The table lists 9 crystals of four elements with their Poisson's ratio, longitudinal speed of sound and volume per atom, calculated with SevenNet-0 in SevenNet. The mean atomic mass was obtained from the chemical formula rather than from the calculations.

<table>
<tr><th>crystal</th><th>structure</th><th>Poisson's ratio</th><th>longitudinal speed of sound (km/s)</th><th>mean atomic mass (u)</th><th>volume per atom (Å³)</th></tr>
<tr><td>KZr2AlO6</td><td>Amm2</td><td>0.33</td><td>5.5</td><td>34.45</td><td>19.02</td></tr>
<tr><td>HfTiPC</td><td>P4/mmm</td><td>0.26</td><td>6.7</td><td>67.34</td><td>14.63</td></tr>
<tr><td>CaMgNi4O8</td><td>I-4</td><td>0.41</td><td>5.5</td><td>30.51</td><td>10.98</td></tr>
<tr><td>TiTaNbC3</td><td>P-3m1</td><td>0.30</td><td>7.1</td><td>59.63</td><td>10.97</td></tr>
<tr><td>Ca3Ta4SnO14</td><td>R-3m</td><td>0.26</td><td>6.3</td><td>53.94</td><td>13.49</td></tr>
<tr><td>Zn2AlIn3O8</td><td>R-3m</td><td>0.33</td><td>6.0</td><td>45.01</td><td>12.41</td></tr>
<tr><td>ZnCd2HgS4</td><td>P1</td><td>0.36</td><td>3.8</td><td>77.38</td><td>24.88</td></tr>
<tr><td>Ba2LaAsO6</td><td>Fm-3m</td><td>0.31</td><td>5.7</td><td>58.45</td><td>15.32</td></tr>
<tr><td>AlGaIn2Sb4</td><td>Cm</td><td>0.35</td><td>3.3</td><td>101.67</td><td>33.28</td></tr>
</table>

Crystals with a higher Poisson's ratio mostly have a lower longitudinal speed of sound. For CaMgNi4O8 and AlGaIn2Sb4, the Poisson's ratio is 0.41 and 0.35, and the longitudinal speed of sound is 5.5 km/s and 3.3 km/s. Here the crystal with the higher Poisson's ratio has the higher longitudinal speed of sound, against the tendency.

Whether every crystal listed here can actually be made is not settled by these calculations, and some are purely hypothetical.